Survey of mean nearest-neighbour distance and surface energy across films that contain arsenic

This table gives the mean nearest-neighbour distance and surface energy of 17 films that contain arsenic. The values are results of calculations with SevenNet-l3i5 in SevenNet 0.13.0.

```
crystal,crystal structure,film,mean nearest-neighbour distance (Å),surface energy (J/m²)
BAs(110),zinc blende,6.7 Å,2.0362,1.06
GaIn2As2N(100),Imm2,3.9 Å,2.1226,0.27
BeGeAs2(11-20),R3m,5.7 Å,2.2731,0.56
CoAs(010),Pnma,7.0 Å,2.3129,1.16
Al2Ga3AsP4(100),Imm2,3.9 Å,2.3288,0.62
NiRhAs(100),P4/nmm,3.6 Å,2.3631,1.22
Al4AsP3(11-20),R3m,9.8 Å,2.3674,0.81
AlGa2As2P(100),Imm2,6.0 Å,2.3890,0.70
CaCo2As2(101),I4/mmm,3.7 Å,2.4103,0.93
GaTlAsP(11-20),R3m,8.3 Å,2.4483,0.41
GaAlAs2(11-20),P3m1,12.0 Å,2.4573,0.56
Al2Ga3As5(100),I-4m2,8.0 Å,2.4583,0.59
Al2In3As3P2(010),Cm,6.2 Å,2.4659,0.61
GaInAs2(11-20),P3m1,8.4 Å,2.5152,0.41
Ta2AsP(11-20),P-6m2,5.0 Å,2.5356,1.76
In3AsP2(11-20),P3m1,8.4 Å,2.5853,0.51
InAs(110),zinc blende,6.5 Å,2.6751,0.44
```

The table gives no sign of a clear link between the surface energy and the mean nearest-neighbour distance. At the top of the range lies Ta2AsP(11-20), with a surface energy of 1.76 J/m². At the bottom lies GaIn2As2N(100), with 0.27 J/m².